Using SevenNet 0.13.0 at the SevenNet-0 level, we have calculated the Poisson's ratio, Young's modulus and lattice parameter a of 12 crystals with the zinc-blende structure, and the table below sets them side by side. Unlike the other columns, the mean atomic mass is not calculated but simply read off from the formula.

```
crystal  mean atomic mass (u)  Poisson's ratio  Young's modulus (GPa)  a (Å)
GaAs                     72.3             0.30                  68.84  5.751
GaN                      41.9             0.30                 220.99  4.546
HgSe                    139.8             0.40                  25.47  6.274
GaSb                     95.7             0.33                  42.85  6.218
MgTe                     76.0             0.35                  32.18  6.511
LiCl                     21.2             0.34                  20.49  5.528
GeSn                     95.7             0.37                  31.98  6.215
HfN                      96.2             0.42                  92.22  4.909
RbF                      52.2             0.31                  24.82  6.296
GaP                      50.3             0.33                  73.02  5.508
BN                       12.4             0.24                 588.77  3.619
HfC                      95.3             0.40                  94.41  5.043
```

The Young's modulus ranges from 20.49 GPa for LiCl up to 588.77 GPa for BN. The table suggests that the lattice parameter a generally runs against the Young's modulus: crystals whose Young's modulus is higher mostly have a lattice parameter a that is smaller. Looking closely, MgTe and LiCl do not fit the pattern. The Young's modulus is 32.18 GPa for MgTe and 20.49 GPa for LiCl, while the lattice parameter a is 6.511 Å for MgTe and 5.528 Å for LiCl, so the lattice parameter a of MgTe is larger. Along GaN 220.99 GPa, GaP 73.02 GPa, GaAs 68.84 GPa, GaSb 42.85 GPa, where only one element changes and it descends its group, the Young's modulus decreases at every step.